Longitudinal speed of sound, Young's modulus and Poisson's ratio of crystals of two elements

Below are 17 crystals of two elements. For each one the longitudinal speed of sound, Young's modulus and Poisson's ratio were calculated with PW91, using SIESTA 5.4.2.

```
crystal,longitudinal speed of sound (km/s),Young's modulus (GPa),Poisson's ratio
Si3Ge5 (P-43m),5.9,128.7,0.20
LaP (rock salt),5.1,111.8,0.24
KF (rock salt),4.7,44.8,0.25
HfN (rock salt),6.0,396.2,0.26
LaO (rock salt),5.4,169.9,0.27
TaCo3 (Cu3Au type),5.9,343.1,0.27
Mo3Si (Pm-3n),6.9,323.9,0.28
YIn3 (Cu3Au type),3.5,62.1,0.31
FeCu (P4/mmm),5.1,142.3,0.34
TiZn (R-3m),4.9,94.2,0.34
SnO (rock salt),4.7,89.1,0.35
SrI2 (fluorite),2.8,20.7,0.36
Cu3Pt (Cu3Au type),4.3,136.2,0.36
AgPt3 (Cu3Au type),3.9,156.6,0.37
HgTe (zinc blende),2.8,32.8,0.37
Pt3Pb (Cu3Au type),3.5,123.5,0.38
ZrCu (CsCl type),4.7,85.0,0.39
```

There is a trend. A higher Young's modulus tends to go with a higher longitudinal speed of sound. AgPt3 has a higher Young's modulus than LaP (156.6 GPa against 111.8 GPa). Yet its longitudinal speed of sound is lower: 3.9 km/s against 5.1 km/s.